## Shortest interatomic distance, volume per atom and c/a ratio of crystals of space group P6_3/mmc

The following values of shortest interatomic distance, volume per atom and c/a ratio were obtained by calculation for 11 crystals of space group P6_3/mmc. All calculations used PBEsol as implemented in the unnamed plane-wave code.

```
crystal  shortest distance (Å)  volume per atom (Å³)   c/a
Sc2Al                    2.800                  20.7  1.26
Pd                       2.734                  14.6  3.30
BaF2                     2.516                  16.4  1.38
Ni3Sn                    2.503                  12.4  0.80
Co3W                     2.448                  11.2  0.80
MnCoGe                   2.321                  11.7  1.25
Re2C                     2.148                  11.4  3.47
Ti2InC                   2.106                  14.7  4.52
Ti2GaC                   2.092                  13.3  4.37
Ti2AlC                   2.090                  13.6  4.49
CoAgO2                   1.904                  10.7  4.31
```

- A larger shortest interatomic distance mostly goes together with a smaller c/a ratio in this table.
- One departure from this concerns Pd and Co3W. Although the shortest interatomic distance of Pd is larger, at 2.734 Å against 2.448 Å, its c/a ratio is larger, at 3.30 against 0.80.
- For the 3 entries that contain titanium, the mean c/a ratio comes to 4.46. The rest of the table averages 2.07.